### Results for crystals that contain hydrogen: Grüneisen parameter, bulk modulus and maximum zone-centre phonon frequency without LO shift

This table contains Grüneisen parameter, bulk modulus and maximum zone-centre phonon frequency without LO shift of 6 crystals that contain hydrogen. The values come from LDA calculations run in Quantum ESPRESSO.

| crystal | Grüneisen parameter at 300 K | bulk modulus (GPa) | max. phonon at Γ, no LO shift (cm⁻¹) |
|---|---|---|---|
| NbH2 (fluorite) | 1.2 | 200.1 | 1315.80 |
| TiH2 (I4/mmm) | 1.1 | 158.1 | 1394.33 |
| VH2 (fluorite) | 1.1 | 200.6 | 1408.76 |
| CaH2 (fluorite) | 1.0 | 50.3 | 960.92 |
| ScH2 (fluorite) | 1.0 | 109.1 | 1230.53 |
| LaH2 (fluorite) | 0.7 | 70.0 | 983.22 |

A higher bulk modulus mostly goes with a higher maximum zone-centre phonon frequency without LO shift in this table. The tendency does not hold for NbH2 compared with TiH2. With bulk modulus values of 200.1 GPa and 158.1 GPa, their maximum zone-centre phonon frequencies without LO shift are 1315.80 cm⁻¹ and 1394.33 cm⁻¹, so the maximum zone-centre phonon frequency without LO shift of NbH2 is lower. The highest maximum zone-centre phonon frequency without LO shift in the table belongs to VH2 (1408.76 cm⁻¹), the lowest to CaH2 (960.92 cm⁻¹).